This table collects calculated ionisation energy, mean nearest-neighbour distance, electron affinity and surface energy for 10 films that contain oxygen, obtained with PBE in Quantum ESPRESSO 7.5.

| crystal | crystal structure | film | ionisation energy (eV) | mean nearest-neighbour distance (Å) | electron affinity (eV) | surface energy (J/m²) |
|---|---|---|---|---|---|---|
| SiCO4(110) | C222_1 | 9.0 Å | 9.0 | 1.39 | 4.25 | −0.200 |
| TaNbO5(010) | Cm | 9.6 Å | 6.2 | 1.88 | 4.06 | 0.710 |
| BaSrZr2O6(100) | I-42m | 5.9 Å | 5.0 | 2.12 | 1.43 | 0.852 |
| MgO(001) | rock salt | 17.0 Å | 5.2 | 2.12 | 1.62 | 0.886 |
| LiNbO3(11-20) | R3c | 7.8 Å | 7.2 | 1.88 | 4.11 | 1.026 |
| HfGeO4(010) | Cmmm | 10.0 Å | 6.9 | 1.96 | 6.08 | 1.194 |
| SiGeO4(010) | Pc | 7.1 Å | 8.0 | 1.64 | 5.02 | 1.373 |
| ScAlO3(001) | C2/m | 17.3 Å | 6.4 | 1.83 | 3.00 | 1.504 |
| Mg5ZnO6(100) | C2/m | 13.6 Å | 4.4 | 2.08 | 2.75 | 2.064 |
| SiO2(0001) | P3_221 | 9.2 Å | 8.4 | 1.60 | 4.76 | 2.230 |

HfGeO4(010) has the largest electron affinity in the table, 6.08 eV, and BaSrZr2O6(100) has the smallest, 1.43 eV. The electron affinity and the ionisation energy tend to rise together: a larger electron affinity usually goes with a higher ionisation energy. The tendency does not hold for HfGeO4(010) and SiCO4(110). Although the electron affinity of HfGeO4(010) is larger (6.08 eV against 4.25 eV), its ionisation energy is lower (6.9 eV against 9.0 eV). The 3 crystals that contain silicon have a mean electron affinity of 4.68 eV, while the others have one of 3.29 eV.